Each row of the table is one of 7 crystals that contain antimony. The columns hold heat capacity at 300 K, Debye temperature, effective hole mass and linear thermal expansion coefficient at 300 K. These were obtained from calculations with PBEsol in VASP.

```
crystal,isobaric heat capacity at 300 K (J/(K·mol of atoms)),elastic Debye temperature (K),hole mass (mₑ),linear thermal expansion at 300 K (×10⁻⁶/K)
Nb2Fe2SbAs (P-4m2),22.9,437,0.994,7
Nb4Fe3RuSb4 (P-43m),23.2,388,0.942,6
Al3SbAs2 (I-4m2),22.4,339,0.204,4
Al2GaSbAs2 (I-4m2),22.8,322,0.150,5
BaSrMg4Sb4 (C2/m),24.2,258,0.220,14
Al3InSb4 (P-4m2),23.2,254,0.137,4
Al3InSb4 (R3m),23.2,253,0.138,4
```

In this table, a larger effective hole mass tends to go with a higher Debye temperature. The tendency has exceptions. BaSrMg4Sb4 and Al3SbAs2 are an example of an exception. Although the effective hole mass of BaSrMg4Sb4 is larger, at 0.220 mₑ against 0.204 mₑ, its Debye temperature is lower, at 258 K against 339 K. The effective hole mass ranges from 0.137 mₑ for Al3InSb4 (P-4m2) to 0.994 mₑ for Nb2Fe2SbAs.